## Table of volume per atom and minimum optical phonon frequency for crystals of space group P-3m1

Below are 6 crystals of space group P-3m1 with their volume per atom and minimum optical phonon frequency. Every value comes from a MACE-MPA-0 calculation in MACE.

| crystal | volume per atom (Å³) | min. optical phonon at Γ (cm⁻¹) |
|---|---|---|
| Ti2AlGa3O9 | 12.35 | -260.1 |
| Pb4Bi2O9 | 17.10 | -158.6 |
| Mn2CdSiO6 | 11.27 | -114.9 |
| Si2Ge | 21.31 | 78.0 |
| ZrWN2 | 11.20 | 104.8 |
| Al3Ru2 | 15.70 | 111.9 |

The highest minimum optical phonon frequency belongs to Al3Ru2 (111.9 cm⁻¹), the lowest minimum optical phonon frequency to Ti2AlGa3O9 (-260.1 cm⁻¹). For these crystals, the minimum optical phonon frequency and the volume per atom appear unrelated. Among the 3 crystals that contain oxygen, the mean minimum optical phonon frequency is -177.9 cm⁻¹. The other crystals give a mean of 98.2 cm⁻¹.

Negative entries in the table denote imaginary phonon frequencies. Where they occur, the structure is not stable in the form given.